Unnamed-code calculations with HSEsol gave the band gaps of the 13 crystals that contain gallium in the table. The calculations use structures relaxed previously with PBEsol. Mean atomic masses come from the chemical formulas, not from the calculations.

```
crystal        structure  mean atomic mass (u)  band gap (eV)
Sc2GaN3           P4/mmm                 33.61          1.181
Sc2AlGa2N5         I-4m2                 32.64          3.401
Ga3AlN4             P3m1                 36.52          3.572
GaGeSbTe4          I-4m2                110.64          0.000
ScAlGa4In2O12         P1                 38.62          3.800
Ga2O3               Ia-3                 37.49          4.145
Lu3Ga4InO12           R3                 55.53          4.250
La2GaFeO6         P4/mmm                 49.94          0.000
LaYGa2O6          P4/mmm                 46.33          4.401
YGaO3                R32                 41.33          4.848
Ga3AsPN             P3m1                 54.85          0.000
ScGaN2            P4/mmm                 35.67          0.571
Ga2O3               C2/m                 37.49          4.020
```

For Lu3Ga4InO12, the mean atomic mass is 55.53 u and the band gap is 4.250 eV. For Ga3AsPN, they are 54.85 u and 0.000 eV. The mean atomic masses nearly agree, while the band gaps do not. No pattern connecting mean atomic mass and band gap emerges from this table. Mean band gap: 3.638 eV for the 7 crystals that contain oxygen, 1.454 eV for the remaining ones.